Table 1 lists the work function and density of states near the Fermi level of 8 films that contain nitrogen. I calculated all values with PBE in GPAW.

\begin{tabular}{lrrrr}
\hline
crystal & crystal structure & film & work function (eV) & DOS within 0.2 eV of the Fermi level (states/eV per atom) \\
\hline
Hf2CN(110) & P4/mmm & 9.2 Å & 2.742 & 0.188 \\
VN(11-20) & WC type & 5.5 Å & 4.052 & 0.791 \\
TaNbN(100) & P4/nmm & 6.3 Å & 3.615 & 0.795 \\
B3AsN2(100) & C2/m & 10.8 Å & 4.911 & 0.104 \\
ZrN(110) & rock salt & 9.8 Å & 2.769 & 0.374 \\
HfTiN2(100) & P4/nmm & 7.8 Å & 3.535 & 0.533 \\
ZrTi2N3(001) & Immm & 9.3 Å & 3.352 & 0.370 \\
NbN(10-10) & NiAs type & 5.2 Å & 3.526 & 0.798 \\
\hline
\end{tabular}

The calculated work function is smallest for Hf2CN(110), with 2.742 eV, and largest for B3AsN2(100), with 4.911 eV. Across this set, the density of states near the Fermi level does not follow the work function in any clear way.